## Calculated formation energy and minimum direct gap of crystals that contain tungsten

Set: 13 crystals that contain tungsten. Quantities: formation energy and minimum direct gap. Source: PBE calculations in ABINIT. Mean atomic mass comes from the formula, not from the calculations.

```
crystal	formation energy (eV/atom)	minimum direct gap (eV)	mean atomic mass (u)
HfWO5 (Pm)	-2.610	0.76	63
WO3 (P1)	-2.119	2.92	58
WO3 (P4/ncc)	-2.156	0.64	58
WO3 (P4/nmm)	-2.156	0.65	58
WO3 (ReO3 type)	-2.126	1.69	58
W2MoO9 (Cmmm)	-2.022	1.03	51
Li2HfWO6 (R3)	-2.576	3.19	47
HfWH2O6 (R-3)	-1.885	2.58	46
Li2WSnO6 (R3)	-1.984	2.87	41
Li2ZrWO6 (R3)	-2.542	3.24	38
Li2TiWO6 (R3)	-2.466	3.06	34
Li6WO6 (R-3)	-2.091	3.42	25
Li6WSiO8 (Pm)	-2.330	3.36	24
```

Plotted against the mean atomic mass, the formation energy shows no clear pattern.